Crystals of space group I4_1/amd: minimum direct gaps

GPAW 26.7.0 calculations at the LDA level were carried out for 6 crystals of space group I4_1/amd, and the resulting minimum direct gaps are tabulated below. Structural relaxation was carried out in advance with PBEsol. The mean atomic mass given in the table is derived from the formula, not from the calculations.

| crystal | mean atomic mass (u) | minimum direct gap (eV) |
|---|---|---|
| CaCu2O2 | 39.83 | 1.4 |
| KScO2 | 29.01 | 2.5 |
| GaAlN2 | 31.18 | 2.1 |
| BaCu2O2 | 59.28 | 1.3 |
| SrCu2O2 | 49.34 | 1.8 |
| YVO4 | 33.97 | 2.7 |

Where the mean atomic mass is higher, the minimum direct gap is, as a rule, smaller. Against this trend, the minimum direct gap of SrCu2O2 (1.8 eV) is larger than that of CaCu2O2 (1.4 eV), even though the mean atomic mass of SrCu2O2 (49.34 u) is higher than that of CaCu2O2 (39.83 u). For the 3 crystals that contain copper, the minimum direct gap averages 1.5 eV, whereas the remaining crystals average 2.4 eV. In the series CaCu2O2 1.4 eV, SrCu2O2 1.8 eV, BaCu2O2 1.3 eV, a single element is replaced by the next one down its group, but the minimum direct gap does not change in one direction throughout.